Listed below are the density of states near the Fermi level and change in volume per atom of 16 point defects in crystals that contain lead, as obtained from calculations at the PBEsol level with the unnamed plane-wave code.

| crystal | crystal structure | defect | DOS within 0.4 eV of the Fermi level (states/eV per atom) | change in volume (%) |
|---|---|---|---|---|
| Zr2AlRh4Pb | R-3m | Nb-doped, cell of 32 atoms | 0.570 | -0.367 |
| Li4Ag2PbBi | R3m | In-doped, cell of 32 atoms | 0.191 | 2.025 |
| CaPbH4 | Pmn2_1 | Cd-doped, cell of 24 atoms | 0.032 | 2.201 |
| Si5Pb3 | Pmm2 | B-doped, cell of 32 atoms | 0.281 | -2.910 |
| MgAu2Sn2Pb | R3m | In-doped, cell of 24 atoms | 0.380 | -1.403 |
| SiGe4Sn2Pb | Pm | 12.5% Bi | 0.227 | 1.157 |
| Si3Ge5Pb2 | I-4m2 | 10% P | 0.205 | -0.689 |
| SiGe2Pb | P-4m2 | B-doped, cell of 32 atoms | 0.182 | -2.653 |
| In4Sn3Pb | I-42m | Bi-doped, cell of 32 atoms | 0.522 | -0.188 |
| HgSn2Pb3Se6 | P-1 | Al-doped, cell of 36 atoms | 0.180 | -0.768 |
| Ge2SnPb | Pmm2 | 12.5% In | 0.244 | -0.502 |
| SrNb2PbO6 | Fm-3m | Tl-doped, cell of 40 atoms | 0.282 | -0.124 |
| Si4PbC5 | R3m | Ge-doped, cell of 40 atoms | 0.044 | 0.684 |
| SiSn2Pb | P2_1/m | Ga-doped, cell of 32 atoms | 0.197 | -2.165 |
| Ag5Pb2O6 | P-31m | Ga-doped, cell of 26 atoms | 0.077 | -5.257 |
| Ge7Pb | Pmm2 | Sb-doped, cell of 32 atoms | 0.152 | 2.154 |

Within this set, the density of states near the Fermi level offers no reliable guide to the change in volume per atom. Nb-doped Zr2AlRh4Pb shows the highest density of states near the Fermi level in the set, 0.570 states/eV per atom, while the lowest density of states near the Fermi level, 0.032 states/eV per atom, is found for Cd-doped CaPbH4.